**Distance to the site's neighbours and maximum gap near the Fermi level for a set of arsenic-doped crystals**

Calculated distance to the site's neighbours and maximum gap near the Fermi level are given for 14 arsenic-doped crystals, using PBE as implemented in the unnamed plane-wave code.

| crystal | crystal structure | defect | mean distance to neighbours (Å) | max. gap near the Fermi level (eV) |
|---|---|---|---|---|
| LaBiI2O2 | – | As-doped, sheet, cell of 24 atoms | 2.3519 | 2.22 |
| WSeS | – | As-doped, sheet, cell of 36 atoms | 2.5746 | 1.57 |
| Zn2SeS | P3m1 | As-doped, +1% biaxial strain in the (0001) plane, cell of 36 atoms | 2.4223 | 1.32 |
| WTeSe | – | As-doped, sheet, cell of 36 atoms | 2.5763 | 1.30 |
| Cs3TeF | Pm-3m | As-doped, cell of 35 atoms | 4.1640 | 1.26 |
| ZnCdSeS | Pmm2 | As-doped, cell of 32 atoms | 2.5191 | 0.78 |
| ZnCd3SeS3 | Pmm2 | As-doped, cell of 32 atoms | 2.5623 | 0.75 |
| MgCd4Te4S | Cm | As-doped, cell of 50 atoms | 2.6116 | 0.74 |
| Bi4Te3S3 | – | As-doped, sheet, cell of 20 atoms | 2.8439 | 0.71 |
| Si3Ge2 | C2/m | As-doped, cell of 40 atoms | 2.5029 | 0.51 |
| Sb2Te2Se | – | As-doped, sheet, cell of 35 atoms | 2.9776 | 0.45 |
| AlCuSeS | Cm | As-doped, −2.25% biaxial strain in the (11-20) plane, cell of 36 atoms | 2.4248 | 0.38 |
| Cd6Te2SeS3 | P31m | As-doped, cell of 36 atoms | 2.6065 | 0.38 |
| Ga4GeS8 | C2/m | As-doped, cell of 39 atoms | 2.5048 | 0.24 |

With 2.22 eV, the maximum gap near the Fermi level of As-doped LaBiI2O2 is the largest in the set. At the other end, As-doped Ga4GeS8 has 0.24 eV. In this set, maximum gap near the Fermi level and distance to the site's neighbours appear unrelated.